### Table of maximum zone-centre phonon frequency without LO shift and mean nearest-neighbour distance for crystals that contain magnesium

The following entries cover 11 crystals that contain magnesium. Their maximum zone-centre phonon frequency without LO shift and mean nearest-neighbour distance are calculated values, obtained with CHGNet 0.3.0 in the chgnet package.

| crystal | structure | max. phonon at Γ, no LO shift (cm⁻¹) | mean nearest-neighbour distance (Å) |
|---|---|---|---|
| LiMg7 | P-6m2 | 209.88 | 3.16 |
| MgZnCd2O4 | R3m | 524.14 | 2.05 |
| MgZn5Te3Se3 | P3m1 | 249.40 | 2.54 |
| MgCdSn4O6 | P3m1 | 476.24 | 2.18 |
| MgCdW2O8 | P2 | 838.67 | 1.93 |
| MgCd2CoO4 | R3m | 494.61 | 2.05 |
| Mg3Cd | Cu3Au type | 177.28 | 3.15 |
| LiMg | WC type | 275.03 | 3.07 |
| MgPd | CsCl type | 138.92 | 2.76 |
| Sr4MgZr3O10 | I-4m2 | 714.23 | 2.32 |
| MgCdCu4O6 | Cm | 436.93 | 1.98 |

The mean nearest-neighbour distance ranges from 1.93 Å for MgCdW2O8 to 3.16 Å for LiMg7. Crystals with a larger mean nearest-neighbour distance tend to have a lower maximum zone-centre phonon frequency without LO shift, although the relation is not strict. One exception is Sr4MgZr3O10: its mean nearest-neighbour distance of 2.32 Å is larger than the 1.98 Å of MgCdCu4O6, but its maximum zone-centre phonon frequency without LO shift, 714.23 cm⁻¹, is higher than that of MgCdCu4O6, 436.93 cm⁻¹. A further exception is found in LiMg7 and MgPd. Although the mean nearest-neighbour distance of LiMg7 is larger, at 3.16 Å compared with 2.76 Å, its maximum zone-centre phonon frequency without LO shift (209.88 cm⁻¹) is higher than that of MgPd (138.92 cm⁻¹).